We begin with a table of 9 crystals of space group Pm-3m that contain selenium and their density and lattice parameter a. The values come from calculations with PBEsol, carried out in the unnamed code. The mean atomic mass follows from the formula alone, so it is not among the calculated results.

```
crystal    mean atomic mass (u)  density (g/cm³)  a (Å)
Lu3ZrSe4                    117            9.219  5.517
ZnIn3Se3S                    85            6.336  5.624
Mg4Te3Se                     70            4.742  5.806
CaSn3Se4                     89            5.647  5.938
La4Se3S                     103            6.437  5.969
Sn3PbSe4                    110            6.779  5.994
SnPb3Se4                    132            7.849  6.068
Pb4TeSe3                    149            8.320  6.199
Pb4Te3Se                    161            8.316  6.364
```

The density of Lu3ZrSe4, 9.219 g/cm³, is the highest in the table, while that of Mg4Te3Se, 4.742 g/cm³, is the lowest. If we compare the mean atomic mass with the density, we see a general tendency for a higher mean atomic mass to come with a higher density. An exception is Pb4Te3Se. Its mean atomic mass (161 u) is higher than that of Lu3ZrSe4 (117 u), while its density (8.316 g/cm³) is lower than that of Lu3ZrSe4 (9.219 g/cm³). The volume per atom of Pb4Te3Se is 32.21 Å³, while that of Lu3ZrSe4 is 20.99 Å³. Because density is mean atomic mass over volume per atom, this larger volume is what makes Pb4Te3Se the less dense of the two, despite its heavier atoms. On average, the density is 7.816 g/cm³ for the 4 crystals that contain lead and 6.476 g/cm³ for the rest.